# Mean nearest-neighbour distance, density and band gap across crystals of space group R-3m

Here are 13 crystals of space group R-3m with their mean nearest-neighbour distance, density and band gap. The values come from PBE+D3(BJ) calculations run in CP2K. The mean atomic mass doesn't come out of the calculations at all. It is fixed by the formula.

```
crystal   mean nearest-neighbour distance (Å)  mean atomic mass (u)  density (g/cm³)  band gap (eV)
Al4C3                                    1.95                 20.57            3.032            1.4
NaLiCl2                                  2.63                 25.21            2.208            5.6
NaLaO2                                   2.49                 48.47            5.025            4.0
RbKSn2O3                                 2.36                 58.57            4.289            1.0
CsCuF2                                   2.51                 58.61            5.488            0.5
Zn6As3P                                  2.47                 64.80            5.494            0.0
CsAgF2                                   2.65                 69.69            5.684            1.9
GaAlSb2                                  2.85                 85.06            6.013            0.0
Ag4AsF                                   2.49                 87.57            8.471            0.0
CsAuF2                                   2.67                 91.97            7.506            0.4
In2Se3                                   2.73                 93.31            6.154            0.0
NaSbTe2                                  3.11                 99.99            5.379            0.7
Tl4AsF                                   2.74                151.91            9.351            0.0
```

Broadly, the crystals with a higher density are the ones with a smaller band gap, though there are exceptions. One exception is CsAgF2 compared with NaSbTe2: the density of CsAgF2 is higher (5.684 g/cm³ against 5.379 g/cm³), but its band gap is larger, at 1.9 eV against 0.7 eV.

The series CsCuF2 0.5 eV, CsAgF2 1.9 eV, CsAuF2 0.4 eV swaps one element for the next one down its group, and the band gap goes up at some steps and down at others. The 3 crystals that contain sodium have a mean band gap of 3.4 eV. The rest come to 0.5 eV.